# The lattice thermal conductivity at 300 K, formation energy, volume per atom and maximum zone-centre phonon frequency without LO shift of crystals that contain phosphorus

The lattice thermal conductivity at 300 K, formation energy, volume per atom and maximum zone-centre phonon frequency without LO shift of 7 crystals that contain phosphorus were calculated with r2SCAN by means of the unnamed code. The values are reported in the table below.

```
crystal      structure  lattice thermal conductivity at 300 K (W/(m K))  formation energy (eV/atom)  volume per atom (Å³)  max. phonon at Γ, no LO shift (cm⁻¹)
Al2Ga4Sb3P3       P3m1                                            17.96                     -0.2904                  24.6                                429.44
Al2In2BiP3        Amm2                                            12.44                     -0.3229                  25.6                                413.52
Ga6Sb2AsP3        P3m1                                            20.33                     -0.3433                  23.4                                365.68
Zn2SiGeP4          I-4                                            30.44                     -0.3456                  19.4                                472.34
Ga3InAs2P2        P3m1                                            18.60                     -0.4138                  22.8                                367.18
Al6SbP5           P3m1                                            38.42                     -0.6117                  21.9                                474.40
Al2PN           Pmn2_1                                            35.55                     -0.8900                  14.7                                636.14
```

The volume per atom and the lattice thermal conductivity at 300 K are broadly related in the opposite sense, a larger volume per atom usually going with a lower lattice thermal conductivity at 300 K. The tendency does not hold for Ga6Sb2AsP3 and Ga3InAs2P2. Here Ga6Sb2AsP3 has the larger volume per atom (23.4 Å³, against 22.8 Å³ for Ga3InAs2P2), but its lattice thermal conductivity at 300 K, 20.33 W/(m K), is higher than the 18.60 W/(m K) found for Ga3InAs2P2. The mean lattice thermal conductivity at 300 K is 18.96 W/(m K) among the 3 crystals that contain gallium and 29.21 W/(m K) among the remaining ones.